Worked example with crystals of four elements and their maximum zone-centre phonon frequency without LO shift, minimum optical phonon frequency and effective electron mass

We calculated the maximum zone-centre phonon frequency without LO shift, minimum optical phonon frequency and effective electron mass for 13 crystals of four elements and collected the results in the table below. The method was PBE, and the program was VASP 6.6.1.

| crystal | structure | max. phonon at Γ, no LO shift (cm⁻¹) | min. optical phonon at Γ (cm⁻¹) | electron mass (mₑ) |
|---|---|---|---|---|
| AlIn2As2P | Cm | 394 | 59 | 0.040 |
| Cd5Te2SeS2 | I-4m2 | 247 | 28 | 0.059 |
| MgCd2HgSe4 | Pmm2 | 270 | 27 | 0.062 |
| Al2GaIn2P5 | Cm | 416 | 62 | 0.122 |
| MgCd2Se2S | Imm2 | 313 | 42 | 0.133 |
| MgCd2WO6 | I4/m | 836 | −167 | 0.317 |
| CsLiPb2Cl6 | P4/mmm | 249 | −168 | 0.330 |
| Sr2ZrHfO6 | Amm2 | 759 | 15 | 0.593 |
| Sr2CaTi2O7 | I4mm | 686 | −76 | 0.612 |
| BaZr2PbO6 | Amm2 | 686 | −34 | 0.655 |
| MgSnB2O6 | R-3 | 1203 | 208 | 0.676 |
| AlAuC2N4 | C2/m | 2191 | 105 | 0.733 |
| Sc2ZrS2N2 | P-6m2 | 668 | −126 | 0.817 |

- The effective electron mass and the maximum zone-centre phonon frequency without LO shift tended to move together. Crystals whose effective electron mass was larger mostly had a maximum zone-centre phonon frequency without LO shift that was higher.
- The trend breaks for Sc2ZrS2N2 and MgCd2WO6. Although the effective electron mass of Sc2ZrS2N2 is larger (0.817 mₑ, compared with 0.317 mₑ for MgCd2WO6), the maximum zone-centre phonon frequency without LO shift of Sc2ZrS2N2 is lower (668 cm⁻¹, compared with 836 cm⁻¹).
- CsLiPb2Cl6 was also an exception: its effective electron mass was larger than that of AlIn2As2P (0.330 mₑ against 0.040 mₑ), yet its maximum zone-centre phonon frequency without LO shift was lower (249 cm⁻¹ against 394 cm⁻¹).
- Among the crystals, 3 contain selenium. Their mean effective electron mass was 0.085 mₑ, while the others had a mean effective electron mass of 0.489 mₑ.

Some frequencies in the table came out negative. By convention, these represented imaginary frequencies, which meant the structure could not remain stable as it was.